Crystals of space group Pnma: bulk modulus, Young's modulus and minimum optical phonon frequency

For 16 crystals of space group Pnma, we calculated the bulk modulus, Young's modulus and minimum optical phonon frequency with PET-MAD-S 1.6, using UPET 0.3.1, and collect the results here.

| crystal | bulk modulus (GPa) | Young's modulus (GPa) | min. optical phonon at Γ (cm⁻¹) |
|---|---|---|---|
| TiSi | 137.5 | 231 | 163.48 |
| HfTaSi | 150.2 | 247 | 90.15 |
| ZrPtSi | 164.9 | 210 | 72.60 |
| TiPtSi | 182.2 | 217 | 70.81 |
| HfPtSi | 177.5 | 220 | 69.92 |
| SrSi2 | 39.6 | 59 | 61.72 |
| CuPSe | 72.4 | 83 | 46.04 |
| ThPd | 103.0 | 52 | 38.12 |
| CsAlH4 | 9.0 | 12 | 30.85 |
| CuAsS2 | 33.9 | 52 | 30.14 |
| LaSeBr | 44.2 | 46 | 28.89 |
| KTlTe | 9.0 | 11 | 19.97 |
| RbTlTe | 12.6 | 14 | 17.16 |
| KSn3P3 | 20.4 | 34 | 16.65 |
| SnAs2S4 | 16.0 | 21 | 13.90 |
| TlPbI3 | 15.7 | 18 | 12.19 |

On the whole, entries whose minimum optical phonon frequency is higher also show a higher Young's modulus. Compare CsAlH4 and KSn3P3: CsAlH4 has the higher minimum optical phonon frequency, 30.85 cm⁻¹ against 16.65 cm⁻¹, yet its Young's modulus of 12 GPa is lower than the 34 GPa found for KSn3P3. Down the group, the minimum optical phonon frequency does not change in one direction: TiPtSi 70.81 cm⁻¹, ZrPtSi 72.60 cm⁻¹, HfPtSi 69.92 cm⁻¹.